The table lists the calculated electron affinity, ionisation energy and band gap of 9 single layers, obtained with PBEsol in Quantum ESPRESSO 7.5. Structural relaxation was carried out beforehand with PBE.

\begin{tabular}{lrrr}
\hline
crystal & electron affinity (eV) & ionisation energy (eV) & band gap (eV) \\
\hline
SiC & 2.6 & 5.1 & 2.496 \\
GeP & 4.1 & 5.7 & 1.543 \\
WSe2 & 3.6 & 5.2 & 1.541 \\
GeAs & 3.9 & 5.3 & 1.343 \\
WMoTe2S2 & 3.7 & 5.0 & 1.271 \\
NbReS4 & 4.6 & 5.8 & 1.215 \\
GeSn2S6 & 5.5 & 6.7 & 1.203 \\
InCuSe2 & 4.3 & 5.3 & 0.941 \\
ZrPtS4 & 5.3 & 6.1 & 0.781 \\
\hline
\end{tabular}

A higher ionisation energy mostly goes with a larger electron affinity. Against this tendency, SiC has a higher ionisation energy than WMoTe2S2 (5.1 eV and 5.0 eV) and still a smaller electron affinity (2.6 eV and 3.7 eV). GeSn2S6 has the largest electron affinity in the table (5.5 eV), and SiC has the smallest electron affinity (2.6 eV). The mean electron affinity is 4.8 eV for the 4 crystals that contain sulfur and 3.7 eV for the others.